## Calculated minimum direct gaps for crystals that contain barium

The values in the table were obtained from HSE06@PBE calculations in GPAW and cover the minimum direct gaps of 7 crystals that contain barium. Before these calculations, the structures were relaxed with LDA. The mean atomic mass was derived from the formula of each crystal rather than calculated.

| crystal | minimum direct gap (eV) | mean atomic mass (u) |
|---|---|---|
| Ba4ZrSnO8 (C2/m) | 5.33 | 63 |
| Ba3W2O9 (R-3c) | 5.31 | 66 |
| Ba3SrTa2O9 (P-3m1) | 5.39 | 67 |
| BaCdPF (P4/nmm) | 1.87 | 75 |
| Ba2PCl (R-3m) | 1.70 | 85 |
| BaCdSbF (P4/nmm) | 0.84 | 98 |
| BaTe (rock salt) | 2.53 | 132 |

The mean atomic mass and the minimum direct gap mostly ran in opposite directions: crystals with a higher mean atomic mass generally showed a smaller minimum direct gap. Against this tendency, BaTe had a higher mean atomic mass than Ba2PCl (132 u against 85 u) but a minimum direct gap that was larger (2.53 eV against 1.70 eV). The minimum direct gap ranged from 0.84 eV for BaCdSbF to 5.39 eV for Ba3SrTa2O9, so these two crystals had the smallest and the largest minimum direct gap in the set.